This table holds 9 crystals of space group P4/nmm that contain germanium. The lattice parameter a, density and formation energy shown for each were calculated with PBE in GPAW.

| crystal | a (Å) | density (g/cm³) | formation energy (eV/atom) |
|---|---|---|---|
| Cu2Ge | 3.741 | 7.817 | 0.0478 |
| SrGeN2 | 3.822 | 5.423 | -0.3315 |
| TaRuGe | 3.905 | 12.142 | -0.2883 |
| CaBe2Ge2 | 4.033 | 4.191 | -0.2572 |
| CoNiGe4 | 4.038 | 7.296 | -0.1646 |
| NaZnGe | 4.071 | 4.261 | -0.0968 |
| NaMgGe | 4.308 | 2.748 | -0.1268 |
| MnGeSn | 4.309 | 7.244 | 0.0965 |
| LaPt2SiGe | 4.369 | 10.895 | -1.0203 |

The largest lattice parameter a in the table belongs to LaPt2SiGe (4.369 Å), the smallest to Cu2Ge (3.741 Å). Among these crystals, knowing the lattice parameter a tells me little about the density. A similar lattice parameter a does not guarantee a similar density. For NaMgGe I get 4.308 Å and 2.748 g/cm³, for MnGeSn 4.309 Å and 7.244 g/cm³.